Calculated band gaps of crystals of space group Cm that contain arsenic

The band gaps were calculated for 12 crystals of space group Cm that contain arsenic. The method is AM05. The program is VASP 6.6.1. Relaxation of the structures was done earlier, with r2SCAN. Mean atomic mass is fixed by the formula. It is not an output of the calculations.

```
crystal,band gap (eV),mean atomic mass (u)
In6As5P,0.000,91.2
AlIn5As6,0.000,87.6
AlGa2SbAs2,0.549,73.0
Ga2In2AsP3,0.615,67.1
Al2InB3Sb3As3,0.000,65.9
AlInBAs3,0.372,62.9
AlGaIn2AsP3,0.852,61.8
Al2InB3SbAs5,0.349,58.1
Al2In2AsP3,1.291,56.4
Al2InB3As6,0.198,54.2
AlB3AsN3,0.000,22.0
B6AsN5,0.412,17.5
```

The band gap and the mean atomic mass show no clear relation in this table. Among the crystals, 4 contain phosphorus. On average, their band gap is 0.690 eV. The remaining crystals average 0.235 eV.

Band gaps from AM05 are usually smaller than measured ones. Not every crystal in this list may be possible to make. The calculations do not decide this. Some exist only on paper.